Below are elastic constant C44, maximum zone-centre phonon frequency without LO shift and elastic constant C12 of 11 crystals of space group P4/mmm, all computed with MACE-MPA-0 using MACE.

| crystal | C44 (GPa) | max. phonon at Γ, no LO shift (cm⁻¹) | C12 (GPa) |
|---|---|---|---|
| Mg2CdSnSe4 | 21.62 | 200.1 | 44 |
| ZrTiCu2 | 50.57 | 201.5 | 106 |
| Ni6PbSb | 78.26 | 215.3 | 116 |
| YScAs2 | 40.40 | 222.0 | 60 |
| Fe3Co2Pt | 126.38 | 254.1 | 103 |
| Ta3Al5W2 | 85.44 | 287.3 | 160 |
| Al5NiW2 | 91.31 | 345.6 | 194 |
| Al4CuRh | 48.81 | 346.3 | 42 |
| Al4CoNi2Pt | 102.40 | 352.1 | 145 |
| HfCrN2 | 70.90 | 474.5 | 177 |
| Na2TiMoO6 | 69.99 | 815.0 | 79 |

The highest elastic constant C44 belongs to Fe3Co2Pt (126.38 GPa), the lowest to Mg2CdSnSe4 (21.62 GPa). Where the elastic constant C12 is higher, the elastic constant C44 is usually higher too. Compared with Fe3Co2Pt, HfCrN2 has a higher elastic constant C12 (177 GPa, 103 GPa) and still a lower elastic constant C44 (70.90 GPa, 126.38 GPa).